Calculations with PBEsol in Elk 10.4.9 give the Fermi velocity and density of states near the Fermi level of the 10 crystals that contain titanium shown in the table. Structures had previously been relaxed with r2SCAN. Mean atomic masses derive from the formulas, not from the calculations.

```
crystal  structure  mean atomic mass (u)  mean Fermi velocity (×10⁵ m/s)  DOS within 0.2 eV of the Fermi level (states/eV per atom)
TiCo2Ir     P4/mmm                  89.5                           2.947                                                       1.13
TiCu2W        P4mm                  89.7                           2.211                                                       1.11
TiTaRu2    Heusler                 107.7                           3.213                                                       0.98
TiS      NiAs type                  40.0                           2.734                                                       0.64
TiCu        P4/nmm                  55.7                           3.820                                                       0.62
TiMoN2       P-6m2                  43.0                           2.483                                                       0.58
TiH       P4_2/mmc                  24.4                           2.442                                                       0.58
TiSi          Cmmm                  38.0                           4.319                                                       0.55
HfTiN2      P4/mmm                  63.6                           7.529                                                       0.40
TiH2        I4/mmm                  16.6                           2.397                                                       0.39
```

Among these crystals the density of states near the Fermi level is highest for TiCo2Ir (1.13 states/eV per atom) and lowest for TiH2 (0.39 states/eV per atom). Crystals with a higher mean atomic mass generally have a higher density of states near the Fermi level. The tendency does not hold for HfTiN2 and TiS: the mean atomic mass of HfTiN2 is higher (63.6 u against 40.0 u), while its density of states near the Fermi level is lower (0.40 states/eV per atom against 0.64 states/eV per atom).